The distance to the site's neighbours, change in volume per atom and substitution energy of 12 silver-doped crystals that contain sulfur were computed at the PET-OMAD-S level with UPET. The table below collects the results.

| crystal | crystal structure | defect | mean distance to neighbours (Å) | change in volume (%) | substitution energy (eV) |
|---|---|---|---|---|---|
| MgHgS2 | Cm | Ag-doped, cell of 32 atoms | 2.49 | 0.01 | 3.2 |
| SrPb3Se2S2 | R-3m | Ag-doped, cell of 32 atoms | 2.94 | -2.25 | 4.2 |
| CdZnS2 | P-4m2 | Ag-doped, cell of 32 atoms | 2.48 | -0.61 | 1.6 |
| Cu2HgSnS4 | I-42m | Ag-doped, cell of 32 atoms | 2.49 | -0.89 | 0.1 |
| Cd4Te2SeS | R3m | Ag-doped, cell of 32 atoms | 2.64 | -0.60 | 1.2 |
| SnPb2S3 | P2_1/m | Ag-doped, cell of 24 atoms | 2.83 | -2.92 | 1.1 |
| ZnS | R3m | Ag-doped, cell of 30 atoms | 2.45 | 1.16 | 2.2 |
| SnPbTeS | R3m | Ag-doped, cell of 28 atoms | 2.92 | -2.07 | 0.8 |
| CuSbS2 | Pnma | Ag-doped, cell of 32 atoms | 2.53 | -1.00 | 1.1 |
| PtS | P4_2/m | Ag-doped, cell of 32 atoms | 2.46 | 1.23 | 0.9 |
| Cd2SnSeS2 | I4mm | Ag-doped, cell of 30 atoms | 2.75 | -2.34 | 0.6 |
| MgZn2CdS4 | P3m1 | Ag-doped, cell of 32 atoms | 2.45 | -0.66 | 1.6 |

Crystals with a larger distance to the site's neighbours mostly had a smaller change in volume per atom. Against this tendency, the change in volume per atom of Ag-doped MgHgS2 (0.01 %) was larger than that of Ag-doped MgZn2CdS4 (-0.66 %), even though its distance to the site's neighbours was larger (2.49 Å against 2.45 Å). Although Ag-doped PtS and Ag-doped MgZn2CdS4 were nearly matched in distance to the site's neighbours (2.46 Å against 2.45 Å), the change in volume per atom came out at 1.23 % for Ag-doped PtS and -0.66 % for Ag-doped MgZn2CdS4. The 3 crystals that contain lead had a mean distance to the site's neighbours of 2.90 Å, the others one of 2.53 Å.